**A table of crystals of two elements with their bulk modulus, elastic constant C44 and entropy at 298 K**

Here are 10 crystals of two elements. For each one the table gives the bulk modulus, elastic constant C44 and entropy at 298 K. These are calculated values, from PET-OMAD-S runs in UPET.

| crystal | structure | bulk modulus (GPa) | C44 (GPa) | entropy at 298 K (J/(K·mol of atoms)) |
|---|---|---|---|---|
| NbIr | P4/mmm | 252.9 | 119.61 | 37 |
| GaNi | CsCl type | 152.7 | 83.48 | 36 |
| Nb3Os | Pm-3n | 209.0 | 78.85 | 34 |
| Ni3Pb | Cu3Au type | 161.6 | 71.72 | 36 |
| BaPd5 | P6/mmm | 114.8 | 59.62 | 40 |
| ScOs2 | P6_3/mmc | 238.2 | 59.16 | 35 |
| AgAu | P4/mmm | 134.6 | 44.50 | 44 |
| Si5Sn3 | P-4m2 | 63.5 | 40.09 | 29 |
| YAg2 | I4/mmm | 83.4 | 37.77 | 42 |
| CdSe | zinc blende | 51.1 | 21.35 | 43 |

On the whole, a crystal with a higher elastic constant C44 also has a higher bulk modulus. This is a tendency, not a law. GaNi is an exception. Its elastic constant C44 is higher than that of ScOs2 (83.48 GPa against 59.16 GPa). Yet its bulk modulus is lower: 152.7 GPa against 238.2 GPa. Compare BaPd5 and ScOs2. The elastic constant C44 is nearly equal, 59.62 GPa against 59.16 GPa, but the bulk modulus is not: 114.8 GPa for BaPd5, 238.2 GPa for ScOs2. Of all the crystals here, NbIr has the highest elastic constant C44: 119.61 GPa. At the other end sits CdSe, with 21.35 GPa.